Computed band gaps for crystals that contain gallium

The table lists the band gaps of 9 crystals that contain gallium, calculated with optB86b-vdW in VASP. Structural relaxation had been carried out separately, with PBEsol. Unlike the other columns, the mean atomic mass is fixed by the formula alone.

```
crystal                mean atomic mass (u)  band gap (eV)
ScGaN2 (P3m1)                            36          0.947
NbVGa2Pb4O12 (I4/mmm)                    65          0.274
YGaN2 (R-3m)                             47          1.547
GaInSbAs (P3m1)                          95          0.000
Al2Ga3Sb3As2 (Imm2)                      78          0.282
YGa2 (P6/mmm)                            76          0.000
Ga2In4As3P3 (Cm)                         76          0.181
GaInSbN (P3m1)                           80          0.000
GaInSbP (P3m1)                           84          0.000
```

A higher mean atomic mass mostly goes with a smaller band gap. An exception is Al2Ga3Sb3As2: its mean atomic mass is higher than that of YGa2 (78 u against 76 u), yet its band gap is larger (0.282 eV against 0.000 eV). Averaged over the 3 crystals that contain nitrogen, the band gap is 0.831 eV, against 0.123 eV for the rest.